Films that contain phosphorus: surface energy, band gap, mean nearest-neighbour distance and density of states near the Fermi level

We list below the surface energy, band gap, mean nearest-neighbour distance and density of states near the Fermi level of 10 films that contain phosphorus. None of these numbers is measured: all come from PBEsol calculations run in Quantum ESPRESSO.

```
crystal        crystal structure    film  surface energy (J/m²)  band gap (eV)  mean nearest-neighbour distance (Å)  DOS within 0.2 eV of the Fermi level (states/eV per atom)
MoP(11-20)              P6_3/mmc   8.0 Å                  2.491           0.00                               2.3714                                                        0.8
Pd3P(010)                   Pnma   3.7 Å                  1.596           0.00                               2.2871                                                        0.8
ZrMoP2(11-20)              P-6m2   6.6 Å                  2.302           0.00                               2.4288                                                        0.7
TaNbAsP(100)                Imm2   5.0 Å                  2.700           0.00                               2.4745                                                        0.7
Ta2AsP(010)                 Imm2   8.5 Å                  2.887           0.00                               2.5120                                                        0.7
NiMoP2(11-20)           P6_3/mmc   6.6 Å                  2.208           0.00                               2.2432                                                        0.5
WP(100)                     Pnma   5.7 Å                  2.491           0.00                               2.4236                                                        0.5
WP2(110)                    C2/m   8.7 Å                  1.598           0.00                               2.3652                                                        0.5
Nb6AsP5(010)                Imm2  15.1 Å                  3.084           0.00                               2.4932                                                        0.4
SiP2(001)                   Pa-3   5.7 Å                  0.658           0.00                               2.2299                                                        0.1
```

The mean nearest-neighbour distance is largest for Ta2AsP(010), at 2.5120 Å, and smallest for SiP2(001), at 2.2299 Å. As a rule of thumb, a higher surface energy goes with a larger mean nearest-neighbour distance in this table, with some exceptions. MoP(11-20) and ZrMoP2(11-20) go against this. Although MoP(11-20) has the higher surface energy of the two (2.491 J/m² and 2.302 J/m²), its mean nearest-neighbour distance of 2.3714 Å is smaller than the 2.4288 Å of ZrMoP2(11-20).